# Table of point defects in crystals that contain carbon with their computed maximum shift of a host atom and outward shift of the neighbours

Each row is one of 11 point defects in crystals that contain carbon, and the columns give the maximum shift of a host atom and outward shift of the neighbours. The numbers are calculated, using GFN1-xTB as implemented in tblite.

| crystal | crystal structure | defect | max. shift of a host atom (Å) | mean outward shift of neighbours (Å) |
|---|---|---|---|---|
| Ti8C5 | R-3m | C vacancy (site 2 of 3), cell of 25 atoms | 0.02 | −0.01 |
| Ti4CN3 | R-3m | N vacancy (site 1 of 2), cell of 31 atoms | 0.05 | −0.03 |
| TiVC2 | R-3m | V vacancy, cell of 27 atoms | 0.07 | 0.06 |
| V2C | CdI2 type | V vacancy, cell of 26 atoms | 0.07 | 0.07 |
| TiC | R-3m | Ti vacancy, +3% biaxial strain in the (111) plane, cell of 31 atoms | 0.08 | 0.08 |
| Si3SnC4 | P-43m | C-on-Si antisite, cell of 32 atoms | 0.29 | −0.29 |
| Si2GeC | P3m1 | Ge vacancy, +2% biaxial strain in the (0001) plane, cell of 35 atoms | 0.38 | 0.17 |
| Si3C | P3m1 | Si vacancy (site 5 of 6), −0.5% biaxial strain in the (0001) plane, cell of 31 atoms | 0.47 | −0.41 |
| Si6SnC | R3m | Sn vacancy, cell of 31 atoms | 0.51 | −0.31 |
| TaSi4C5 | P3m1 | Si vacancy (site 2 of 4), cell of 39 atoms | 0.59 | 0.37 |
| Si10SnC | Cm | Si vacancy (site 7 of 10), cell of 23 atoms | 1.07 | −0.41 |

A quick split helps here: the 3 crystals that contain tin come to −0.34 Å in mean outward shift of the neighbours, the others to 0.04 Å. If you look for a relation between the maximum shift of a host atom and the outward shift of the neighbours here, you won't find a clear one.